Using VASP at the PBE+D3(BJ) level, we obtained the band gap, electron affinity and ionisation energy of 8 films that contain phosphorus, as listed below. The crystal structures used here had previously been relaxed with PBE.

| crystal | crystal structure | film | band gap (eV) | electron affinity (eV) | ionisation energy (eV) |
|---|---|---|---|---|---|
| AlPO4(100) | I-4 | 10.2 Å | 3.8 | 4.58 | 8.38 |
| Al4AsP3(11-20) | R3m | 7.9 Å | 1.3 | 4.30 | 5.63 |
| AlGa2P3(010) | Imm2 | 17.5 Å | 1.1 | 4.34 | 5.48 |
| Al2AsP(11-20) | R3m | 6.0 Å | 0.4 | 5.08 | 5.44 |
| Al3Ga2As3P2(100) | Imm2 | 8.0 Å | 1.2 | 4.12 | 5.35 |
| In3AsP2(100) | I-4m2 | 8.5 Å | 1.0 | 4.05 | 5.07 |
| InBP2(11-20) | P3m1 | 7.3 Å | 0.6 | 4.24 | 4.84 |
| Na3P(0001) | P6_3/mmc | 4.4 Å | 0.4 | 2.15 | 2.60 |

At 8.38 eV, the ionisation energy of AlPO4(100) is the highest in the table. That of Na3P(0001), 2.60 eV, is the lowest. A larger band gap is, for most entries, accompanied by a higher ionisation energy. Exceptions do occur. In3AsP2(100) has a larger band gap than Al2AsP(11-20) (1.0 eV against 0.4 eV), yet its ionisation energy is lower (5.07 eV against 5.44 eV). Of the crystals in the table, 5 contain aluminium. Their mean ionisation energy is 6.06 eV, whereas that of the others is 4.17 eV.